## Band gaps of crystals that contain barium

This table covers 8 crystals that contain barium. The columns give band gaps, calculated with PBE using GPAW. Unlike the other columns, the mean atomic mass follows from the formula and was not calculated.

\begin{tabular}{lrrr}
\hline
crystal & structure & mean atomic mass (u) & band gap (eV) \\
\hline
Ba3Nb2PbO9 & P-3m1 & 63.3 & 2.325 \\
BaO & P6\_3/mmc & 76.7 & 2.288 \\
Ba7SrZn4S12 & Pm & 70.6 & 2.142 \\
BaSrAsI & R3m & 106.7 & 1.437 \\
Ba2TaBiS6 & R-3 & 85.7 & 0.870 \\
Ba6Bi2PN & P-6m2 & 128.7 & 0.400 \\
Ba2NbAlSe6 & P4/mmm & 86.8 & 0.000 \\
BaCu & P6\_3/mmc & 100.4 & 0.000 \\
\hline
\end{tabular}

Sorting by the mean atomic mass roughly sorts the crystals by the band gap in reverse. BaSrAsI and Ba2NbAlSe6 go against the tendency. The mean atomic mass is higher for BaSrAsI, at 106.7 u against 86.8 u. Its band gap is still larger, at 1.437 eV against 0.000 eV. Measured band gaps are usually larger than those from PBE.